Crystals of space group Immm that contain nitrogen, computed density and volume per atom

This table covers 6 crystals of space group Immm that contain nitrogen. The columns give density and volume per atom, calculated with r2SCAN in VASP.

| crystal | density (g/cm³) | volume per atom (Å³) |
|---|---|---|
| Sc2AlN3 | 4.198 | 10.48 |
| Sc2GaN3 | 5.142 | 10.85 |
| HfNb2CN2 | 9.926 | 11.27 |
| Zr4Hf3N7 | 10.012 | 11.83 |
| Sc2InN3 | 5.747 | 11.88 |
| Hf3GaN2 | 12.346 | 14.19 |

The density is highest for Hf3GaN2 (12.346 g/cm³) and lowest for Sc2AlN3 (4.198 g/cm³). Where the volume per atom is larger, the density is mostly higher too. Sc2InN3 and HfNb2CN2 break the trend. The volume per atom is larger for Sc2InN3 (11.88 Å³) than for HfNb2CN2 (11.27 Å³). The density is lower for Sc2InN3 (5.747 g/cm³) than for HfNb2CN2 (9.926 g/cm³). Mean atomic mass (u) divided by volume per atom (Å³) gives the density. A factor of 1.6605 turns this into g/cm³.